For 18 crystals of space group Amm2 that contain carbon, the table gives the volume per atom and density of states near the Fermi level as calculated with PBEsol. The calculations were run in the unnamed plane-wave code.

| crystal | volume per atom (Å³) | DOS within 0.2 eV of the Fermi level (states/eV per atom) |
|---|---|---|
| SiGe3SnPb2C | 24.51 | 0.154 |
| Si7C | 17.28 | 0.110 |
| LaNiC2 | 13.49 | 0.513 |
| LaDyNi2C4 | 12.60 | 1.000 |
| Zr3Ta2CN4 | 11.63 | 0.457 |
| Ta3CN2 | 11.46 | 0.222 |
| LuNiC2 | 11.18 | 0.269 |
| HfNb3CN3 | 10.91 | 0.310 |
| Ta2VCN2 | 10.90 | 0.206 |
| Mo6BC3 | 10.90 | 0.556 |
| Ta2Nb3CN4 | 10.76 | 0.328 |
| WMo4C5 | 10.18 | 0.204 |
| HfTi3CN3 | 10.02 | 0.336 |
| VW2CN2 | 9.62 | 0.346 |
| Ti3MoCN3 | 9.56 | 0.343 |
| ZrV3CN3 | 9.48 | 0.471 |
| Ta2V3CN4 | 9.43 | 0.402 |
| V2WCN2 | 9.10 | 0.148 |

Knowing the volume per atom of a crystal in this set says little about its density of states near the Fermi level. Among the crystals, 11 contain nitrogen. Their mean volume per atom is 10.26 Å³, compared with 14.31 Å³ for the remaining ones.